Table of density and lattice parameter a: crystals with the rock-salt structure

The table gives density and lattice parameter a for 11 crystals with the rock-salt structure, calculated with BLYP+D3(BJ) in GPAW 26.7.0.

| crystal | density (g/cm³) | a (Å) |
|---|---|---|
| NbW | 12.43 | 5.289 |
| CdO | 8.01 | 4.740 |
| NbC | 7.96 | 4.440 |
| TiTe | 6.84 | 5.543 |
| SnAs | 6.73 | 5.759 |
| InTe | 6.71 | 6.213 |
| NiO | 6.57 | 4.227 |
| YSb | 6.15 | 6.106 |
| ZrS | 5.93 | 5.168 |
| ScAs | 5.10 | 5.383 |
| LiCl | 2.27 | 4.986 |

The density ranges from 2.27 g/cm³ for LiCl to 12.43 g/cm³ for NbW. No clear pattern links the lattice parameter a to the density among these crystals.